This table holds the band gap, electron affinity and ionisation energy of 6 sheets that contain indium. All values were computed in GPAW 26.7.0 at the PBEsol+D3(BJ) level. All structures used here come from an earlier relaxation with PBE+D3(BJ).

```
crystal                       form  band gap (eV)  electron affinity (eV)  ionisation energy (eV)
GaInSe2                   4 layers          0.597                     4.5                     5.1
InCuTe2                   3 layers          0.253                     4.0                     4.2
InSe       turned 180°, Se over Se          1.158                     4.4                     5.6
InTe                      2 layers          0.902                     4.1                     5.0
InS            parallel, S over In          1.280                     4.7                     6.0
GaIn3Se3S             single layer          1.603                     4.5                     6.1
```

The ionisation energy ranges from 4.2 eV for InCuTe2 up to 6.1 eV for GaIn3Se3S. Sorting by ionisation energy roughly sorts by band gap as well, in the same direction. GaInSe2 and InTe go the other way. Although the ionisation energy of GaInSe2 is higher (5.1 eV versus 5.0 eV), its band gap of 0.597 eV is smaller than the 0.902 eV found for InTe.